This table holds calculated lattice parameter a, density and density of states near the Fermi level for 13 crystals with the rock-salt structure. The calculations used PBEsol as implemented in the unnamed code. Mean atomic mass: from the formula, not computed.

```json
[
  {"crystal": "LaS", "a (Å)": 5.81, "density (g/cm³)": 5.8, "mean atomic mass (u)": 85, "DOS within 0.2 eV of the Fermi level (states/eV per atom)": 0.56},
  {"crystal": "CeS", "a (Å)": 5.60, "density (g/cm³)": 6.5, "mean atomic mass (u)": 86, "DOS within 0.2 eV of the Fermi level (states/eV per atom)": 2.67},
  {"crystal": "YS", "a (Å)": 5.46, "density (g/cm³)": 4.9, "mean atomic mass (u)": 60, "DOS within 0.2 eV of the Fermi level (states/eV per atom)": 0.44},
  {"crystal": "ScAs", "a (Å)": 5.41, "density (g/cm³)": 5.0, "mean atomic mass (u)": 60, "DOS within 0.2 eV of the Fermi level (states/eV per atom)": 0.14},
  {"crystal": "ZnSe", "a (Å)": 5.27, "density (g/cm³)": 6.6, "mean atomic mass (u)": 72, "DOS within 0.2 eV of the Fermi level (states/eV per atom)": 0.35},
  {"crystal": "AlAs", "a (Å)": 5.25, "density (g/cm³)": 4.7, "mean atomic mass (u)": 51, "DOS within 0.2 eV of the Fermi level (states/eV per atom)": 0.40},
  {"crystal": "TaAs", "a (Å)": 5.21, "density (g/cm³)": 12.1, "mean atomic mass (u)": 128, "DOS within 0.2 eV of the Fermi level (states/eV per atom)": 0.75},
  {"crystal": "TaP", "a (Å)": 5.01, "density (g/cm³)": 11.2, "mean atomic mass (u)": 106, "DOS within 0.2 eV of the Fermi level (states/eV per atom)": 0.67},
  {"crystal": "MnS", "a (Å)": 4.96, "density (g/cm³)": 4.7, "mean atomic mass (u)": 43, "DOS within 0.2 eV of the Fermi level (states/eV per atom)": 0.61},
  {"crystal": "NiSi", "a (Å)": 4.68, "density (g/cm³)": 5.6, "mean atomic mass (u)": 43, "DOS within 0.2 eV of the Fermi level (states/eV per atom)": 0.57},
  {"crystal": "ScN", "a (Å)": 4.47, "density (g/cm³)": 4.4, "mean atomic mass (u)": 29, "DOS within 0.2 eV of the Fermi level (states/eV per atom)": 0.03},
  {"crystal": "TaN", "a (Å)": 4.38, "density (g/cm³)": 15.5, "mean atomic mass (u)": 97, "DOS within 0.2 eV of the Fermi level (states/eV per atom)": 0.41},
  {"crystal": "TiN", "a (Å)": 4.20, "density (g/cm³)": 5.5, "mean atomic mass (u)": 31, "DOS within 0.2 eV of the Fermi level (states/eV per atom)": 0.40}
]
```

Range of the density: from 4.4 g/cm³ for ScN to 15.5 g/cm³ for TaN. In most cases, the mean atomic mass is higher where the density is higher. NiSi runs against this: its density is higher than that of YS (5.6 g/cm³ against 4.9 g/cm³), yet its mean atomic mass is lower (43 u against 60 u). YS is the less dense of the two although its atoms are heavier. The reason is the volume per atom: 20.346 Å³ for YS against 12.845 Å³ for NiSi. TiN compared with AlAs is an exception too. Although the density of TiN is higher (5.5 g/cm³ against 4.7 g/cm³), its mean atomic mass is lower: 31 u against 51 u. Why AlAs is less dense than TiN despite heavier atoms: they take up more room (18.037 Å³ per atom against 9.287 Å³). The 3 crystals that contain tantalum have a mean density of 12.9 g/cm³, the others one of 5.4 g/cm³.